Listed below are 10 crystals of space group P-43m together with their band gaps, as obtained from calculations with PBEsol in FLEUR MaX-R8.1. The crystal structures had been relaxed with PBE beforehand. The mean atomic mass in the table is not a calculated result but follows directly from the chemical formula.

| crystal | band gap (eV) | mean atomic mass (u) |
|---|---|---|
| In4Sb3P | 0.00 | 107 |
| Co4Cu5Si3 | 0.00 | 53 |
| Y4Sb2Te3 | 0.00 | 109 |
| SiGe7 | 0.00 | 67 |
| Ag4SO | 0.65 | 80 |
| LiZnN | 0.71 | 29 |
| B4PN3 | 1.59 | 15 |
| NbCu3S4 | 1.63 | 51 |
| Al3BN4 | 3.23 | 18 |
| Zr3TiO8 | 3.35 | 37 |

The data suggest an inverse link between band gap and mean atomic mass, in the sense that a lower mean atomic mass is mostly found together with a larger band gap. A counterexample is provided by Zr3TiO8 and B4PN3. The former has the larger band gap, 3.35 eV as opposed to 1.59 eV, but the higher mean atomic mass, 37 u as opposed to 15 u.

It is usual for PBEsol to give band gaps below those found by measurement.